**Crystals that contain cobalt: maximum atomic spin moment and degree of spin polarisation near the Fermi level**

All of the numbers in the following table come from calculations with PBEsol, run in GPAW. They give the maximum atomic spin moment and degree of spin polarisation near the Fermi level of 11 crystals that contain cobalt.

```
crystal,max. spin moment of an atom (μB),degree of spin polarisation (%)
Fe2CoPtB4 (Pm),1.05,50
Mn2CoNi (P4/mmm),3.06,38
MnInCo (half-Heusler),3.31,68
FeCoPdIr (Pmmm),2.72,7
CoAu2Sn (P-6m2),1.79,72
TiCo3 (Cu3Au type),0.99,45
Co4WMo (F-43m),0.39,13
Co4Ni3W (P-4m2),1.86,69
Co2PdPt (Pmmm),1.87,69
Fe3Co3PtW (P-4m2),2.32,26
Co7Cu (P4/mmm),1.71,73
```

Of all the crystals listed, Co7Cu has the highest degree of spin polarisation near the Fermi level (73 %) and FeCoPdIr the lowest (7 %). Knowing the maximum atomic spin moment of a crystal in this table does not tell us much about its degree of spin polarisation near the Fermi level, since the two show no clear relation here. The mean degree of spin polarisation near the Fermi level is 28 % for the 3 crystals that contain iron and 56 % for the crystals that remain.